# Minimum direct gap, volume per atom and effective electron mass of crystals that contain potassium

For 8 crystals that contain potassium, the table gives the minimum direct gap, volume per atom and effective electron mass. The calculations used r2SCAN as implemented in VASP 6.6.1.

```
crystal            minimum direct gap (eV)  volume per atom (Å³)  electron mass (mₑ)
K4CdAsP (R3m)                          1.1                37.254                 0.3
K2TeBr6 (Fm-3m)                        2.4                34.594                 0.4
K6NbSbSe8 (R3)                         1.9                32.566                 0.6
K2SnBr6 (P2_1/c)                       2.2                33.628                 0.7
KYO2 (R-3m)                            4.8                16.040                 0.7
K2MgC2O6 (R-3m)                        4.8                11.952                 1.1
KHf2AsO6 (Amm2)                        4.2                13.748                 1.2
CsKNaYCl6 (F-43m)                      5.7                30.159                 1.5
```

The minimum direct gap and the effective electron mass tend to rise together. The tendency does not hold for KYO2 and KHf2AsO6. Although the minimum direct gap of KYO2 is larger (4.8 eV against 4.2 eV), its effective electron mass is smaller (0.7 mₑ against 1.2 mₑ).

For the 3 crystals that contain oxygen, the mean minimum direct gap is 4.6 eV, against 2.7 eV for the rest. The largest minimum direct gap in the table is that of CsKNaYCl6, 5.7 eV. The smallest is that of K4CdAsP, 1.1 eV.